Calculated values of mean nearest-neighbour distance, band gap and electron affinity are given below for 18 films with (11-20) faces that contain oxygen. All were obtained with r2SCAN using the unnamed plane-wave code.

```
crystal           crystal structure                    film  mean nearest-neighbour distance (Å)  band gap (eV)  electron affinity (eV)
LiNbO3(11-20)                   R3c                   7.7 Å                                1.873            3.4                     4.1
AlBiO3(11-20)                   R3c                   8.1 Å                                1.905            3.3                     2.1
CaRu2O6(11-20)                P-31m                  10.4 Å                                1.912            0.3                     5.1
LiSbO3(11-20)                   R-3                  10.4 Å                                1.957            2.8                     4.8
LaAlO3(11-20)                  R-3c                   8.0 Å                                1.961            4.3                     2.1
LiNbO2(11-20)              P6_3/mmc                   5.7 Å                                1.969            0.2                     2.6
NaTaO3(11-20)                   R3c                  11.0 Å                                1.975            3.6                     3.3
ZnCdO2(11-20)                  P3m1                  13.5 Å                                1.992            0.9                     4.8
Sc2O3(11-20)                  P-3m1                  10.1 Å                                2.022            3.5                     1.5
Mg2ZnO3(11-20)                P-3m1                   7.5 Å                                2.032            1.7                     3.0
CaSnO3(11-20)                   R-3                   5.5 Å                                2.054            2.8                     3.4
CdSnO3(11-20)                   R3c                  11.1 Å                                2.060            1.2                     5.5
La2MgHfO6(11-20)                R-3                   5.7 Å                                2.060            4.1                     1.7
CaZnO2(11-20)                  R-3m                   6.4 Å                                2.083            2.0                     2.3
In2O3(11-20)                   R-3c                   8.3 Å                                2.092            1.1                     5.7
SnPb3O6(11-20)                  R-3                  11.9 Å                                2.113            1.2                     4.3
Zn6Cd2S7O(11-20)                  –   8 Å, O at the surface                                2.216            2.4                     3.8
BaSrO2(11-20)                     –  8 Å, Ba at the surface                                2.404            2.2                     0.9
```

Of all entries, the mean nearest-neighbour distance is largest for BaSrO2(11-20) (2.404 Å) and smallest for LiNbO3(11-20) (1.873 Å). For these crystals, the band gap cannot be judged from the mean nearest-neighbour distance, as no clear trend is seen. The band gap is 0.2 eV for LiNbO2(11-20) and 3.6 eV for NaTaO3(11-20), a clear difference, even though the mean nearest-neighbour distance is almost the same (1.969 Å and 1.975 Å).